Results for crystals of space group P6_3/mmc that contain carbon: density and lattice parameter a

For 18 crystals of space group P6_3/mmc that contain carbon, the density and lattice parameter a were calculated with PBE using CP2K 2026.2. The results are tabulated below. Unlike the other columns, the mean atomic mass came from the formula rather than from the calculations.

```
crystal,density (g/cm³),a (Å),mean atomic mass (u)
ZrC,5.51,3.898,51.62
HfC,10.87,3.817,95.25
NbC,6.53,3.714,52.46
TiC,4.09,3.617,29.94
LuAl3C3,5.68,3.397,41.71
ScAl3C3,3.30,3.352,23.13
Zr3C2,6.15,3.337,59.54
Nb2InC,8.12,3.193,78.16
Ti2SnC,6.19,3.184,56.61
Nb3C2,7.39,3.173,60.55
Nb3AlC2,6.69,3.132,54.95
Nb2AlC,6.37,3.117,56.20
Ti2CdC,6.02,3.102,55.04
Ta3AlC2,12.38,3.093,98.98
Ti3AlC2,4.21,3.081,32.43
AlW3C2,13.32,3.048,100.42
V2AlC,4.88,2.906,35.22
C,3.48,2.516,12.01
```

In this set, the mean atomic mass did not follow the lattice parameter a in any clear way.